Calculated maximum zone-centre phonon frequency without LO shift and elastic constant C13 of crystals of space group R3

For 8 crystals of space group R3 we compute the maximum zone-centre phonon frequency without LO shift and elastic constant C13 with PBE in the unnamed plane-wave code. The table gives the values.

| crystal | max. phonon at Γ, no LO shift (cm⁻¹) | C13 (GPa) |
|---|---|---|
| Li2TaPO6 | 901.8 | 117 |
| LuAl3O6 | 708.6 | 91 |
| Al3GaO6 | 701.0 | 109 |
| MgTi2GeO6 | 674.6 | 93 |
| MgCdSn2O6 | 588.5 | 73 |
| Li3SI | 461.9 | 16 |
| Ge3Sn3P8 | 339.9 | 23 |
| Mg5ZnSe6 | 290.6 | 32 |

Li2TaPO6 gives the highest maximum zone-centre phonon frequency without LO shift, 901.8 cm⁻¹. At the other end, Mg5ZnSe6 gives 290.6 cm⁻¹. The elastic constant C13 and the maximum zone-centre phonon frequency without LO shift tend to move together: where the elastic constant C13 is higher, the maximum zone-centre phonon frequency without LO shift is usually higher too.

A case that does not fit is the comparison of Mg5ZnSe6 (elastic constant C13 32 GPa, maximum zone-centre phonon frequency without LO shift 290.6 cm⁻¹) with Li3SI (elastic constant C13 16 GPa, maximum zone-centre phonon frequency without LO shift 461.9 cm⁻¹), where the higher elastic constant C13 is accompanied by a lower maximum zone-centre phonon frequency without LO shift. Grouping the 5 crystals that contain oxygen gives a mean maximum zone-centre phonon frequency without LO shift of 714.9 cm⁻¹. Outside this group the mean is 364.1 cm⁻¹.